**Table of band gaps for crystals that contain potassium**

The band gaps given here for 7 crystals that contain potassium are results of PBE0 calculations run in Quantum ESPRESSO 7.5. Structure relaxation had been done separately with r2SCAN. The mean atomic mass is fixed by the formula of each crystal.

\begin{tabular}{lrr}
\hline
crystal & band gap (eV) & mean atomic mass (u) \\
\hline
KClO3 (R3m) & 7.595 & 25 \\
KF (rock salt) & 9.022 & 29 \\
KNiF3 (cubic perovskite) & 6.113 & 31 \\
RbKH2 (P4/mmm) & 4.573 & 32 \\
KBrO3 (R3m) & 5.774 & 33 \\
KNaAg4S3 (Cm) & 1.397 & 66 \\
K2Ag4S3 (C2/m) & 1.563 & 67 \\
\hline
\end{tabular}

Most crystals with a larger band gap show a lower mean atomic mass. KF and KClO3 are one exception to this tendency: KF has the larger band gap (9.022 eV against 7.595 eV), yet its mean atomic mass is higher (29 u against 25 u). The band gap ranges from 1.397 eV for KNaAg4S3 to 9.022 eV for KF.